### Crystals that contain zinc compared by mean nearest-neighbour distance, shear modulus and Poisson's ratio

We calculated the mean nearest-neighbour distance, shear modulus and Poisson's ratio of 14 crystals that contain zinc. The method was PBE, and the runs were done in the unnamed code.

| crystal | structure | mean nearest-neighbour distance (Å) | shear modulus (GPa) | Poisson's ratio |
|---|---|---|---|---|
| TiZnO3 | Pna2_1 | 1.8952 | 55.9 | 0.15 |
| Li2Zn2AsP | P-4m2 | 2.5200 | 45.4 | 0.19 |
| Zn2Ge2As3P | C2 | 2.4152 | 40.0 | 0.24 |
| LaZn | CsCl type | 3.2599 | 25.0 | 0.27 |
| MgZnSi2O6 | R3 | 1.8315 | 92.9 | 0.28 |
| ZnCdGeSnO6 | R3 | 1.9527 | 40.5 | 0.30 |
| ScZn2Ga3O8 | R-3m | 2.0145 | 72.4 | 0.30 |
| LiZnPt2 | P4/mmm | 2.6004 | 54.4 | 0.32 |
| ZnGe2O5 | Cmcm | 1.8853 | 62.6 | 0.33 |
| Zn2NiO3 | P-3m1 | 2.1397 | 62.8 | 0.34 |
| ZnCdO2 | P4/mmm | 2.2866 | 49.0 | 0.34 |
| Zn2Cd2SiGeS8 | C2/m | 2.3971 | 23.5 | 0.35 |
| Mg2Zn3CdO6 | C2 | 2.0063 | 37.5 | 0.35 |
| ZnWO3 | C2/m | 1.9530 | 48.9 | 0.36 |

Does the Poisson's ratio follow the shear modulus? In this table, not in any clear way. In the table, ZnWO3 has the highest Poisson's ratio. That value is 0.36. At the other end sits TiZnO3, with 0.15.